## Volumes per atom computed for a set of crystals of space group P-62m

For 9 crystals of space group P-62m, the volumes per atom were calculated with SevenNet-l3i5 in SevenNet 0.13.0 and are given in the table. The mean atomic mass is not a result of the calculations but follows from the formula.

```json
[
  {"crystal": "PdIrGe", "mean atomic mass (u)": 123.76, "volume per atom (Å³)": 15.43},
  {"crystal": "HfRhGe", "mean atomic mass (u)": 118.01, "volume per atom (Å³)": 16.65},
  {"crystal": "Ta2NbP3", "mean atomic mass (u)": 91.29, "volume per atom (Å³)": 16.00},
  {"crystal": "Zr3Al3Ag2Pd", "mean atomic mass (u)": 75.20, "volume per atom (Å³)": 18.59},
  {"crystal": "Cs3NbAl2C3", "mean atomic mass (u)": 64.63, "volume per atom (Å³)": 22.54},
  {"crystal": "ZrCoP", "mean atomic mass (u)": 60.38, "volume per atom (Å³)": 14.27},
  {"crystal": "YAlCu", "mean atomic mass (u)": 59.81, "volume per atom (Å³)": 19.20},
  {"crystal": "K5CuSe3", "mean atomic mass (u)": 55.11, "volume per atom (Å³)": 35.62},
  {"crystal": "Ni2P", "mean atomic mass (u)": 49.45, "volume per atom (Å³)": 11.11}
]
```

No clear trend links the volume per atom to the mean atomic mass here. The volume per atom ranges from 11.11 Å³ for Ni2P to 35.62 Å³ for K5CuSe3. Crystals that contain phosphorus, 3 in number, have a mean volume per atom of 13.79 Å³, while the rest average 21.34 Å³.